**Exercise: density of states near the Fermi level, density, lattice parameter a and formation energy of crystals of space group P3m1 that contain carbon**

We consider 11 crystals of space group P3m1 that contain carbon. For each of them, density of states near the Fermi level, density, lattice parameter a and formation energy were calculated with rev-vdW-DF2, using VASP.

| crystal | DOS within 0.2 eV of the Fermi level (states/eV per atom) | density (g/cm³) | a (Å) | formation energy (eV/atom) |
|---|---|---|---|---|
| Mo3Ge2Sn2C3 | 0.528 | 6.66 | 3.3420 | 0.476 |
| GeSn5C4 | 0.226 | 6.46 | 3.6567 | 0.759 |
| ZrSi2SnC2 | 0.344 | 5.31 | 3.1399 | 0.057 |
| Hf2Ge2SnC | 0.512 | 8.20 | 3.2723 | 0.179 |
| Si2Ge3C3 | 0.192 | 4.44 | 3.0820 | 0.260 |
| Mo3Sn2Pb2C3 | 0.494 | 8.39 | 3.3963 | 0.457 |
| Si3Sn2Pb2C3 | 0.323 | 6.83 | 3.2423 | 0.365 |
| Si4Ge2PbC3 | 0.152 | 5.42 | 3.1708 | 0.130 |
| Si2Te5SeC | 0.128 | 5.90 | 3.9428 | 0.507 |
| V2Si3Sn2C3 | 0.712 | 5.09 | 3.1412 | 0.473 |
| Zr2Si3Sn2C3 | 0.530 | 5.43 | 3.2031 | 0.263 |

Compare any two crystals in the table. In most cases, the one with the higher density also has the larger lattice parameter a. An exception to the trend: Hf2Ge2SnC has a higher density than Si2Te5SeC (8.20 g/cm³ against 5.90 g/cm³), but a smaller lattice parameter a (3.2723 Å against 3.9428 Å). Likewise, Si3Sn2Pb2C3 does not follow the tendency when set beside GeSn5C4. Its density of 6.83 g/cm³ is higher than the 6.46 g/cm³ of GeSn5C4. Its lattice parameter a of 3.2423 Å is nevertheless smaller than the 3.6567 Å of GeSn5C4. Consider only the 7 crystals that contain silicon. Their mean density comes to 5.49 g/cm³. The remaining crystals give a mean of 7.43 g/cm³.